For 6 point defects in crystals that contain hafnium we have calculated the gap between filled and empty levels and maximum shift of a host atom with PBEsol, using GPAW 26.7.0, and the results are collected in the following table.

| crystal | crystal structure | defect | gap between filled and empty levels (eV) | max. shift of a host atom (Å) |
|---|---|---|---|---|
| Zr2HfS6 | P-3m1 | Hf vacancy, cell of 35 atoms | 0.206 | 1.6 |
| HfTi3O8 | Cmmm | Ti vacancy (site 1 of 2), cell of 23 atoms | 0.000 | 0.3 |
| HfGeO4 | Cmmm | Ge-on-Hf antisite, −0.8% biaxial strain in the (010) plane, cell of 24 atoms | 1.706 | 0.1 |
| Cs2HfCl6 | Fm-3m | Cs vacancy, cell of 35 atoms | 0.000 | 0.0 |
| ZrHfO4 | P-4m2 | Zr-on-Hf antisite, cell of 24 atoms | 4.138 | 0.0 |
| ZrHfSe4 | I-4m2 | Hf-on-Zr antisite, cell of 30 atoms | 0.000 | 0.0 |

Averaging over the 3 crystals that contain oxygen, we obtain a gap between filled and empty levels of 1.948 eV, whereas the rest of the table gives 0.069 eV. The maximum shift of a host atom does not appear to follow the gap between filled and empty levels in any clear way across this table.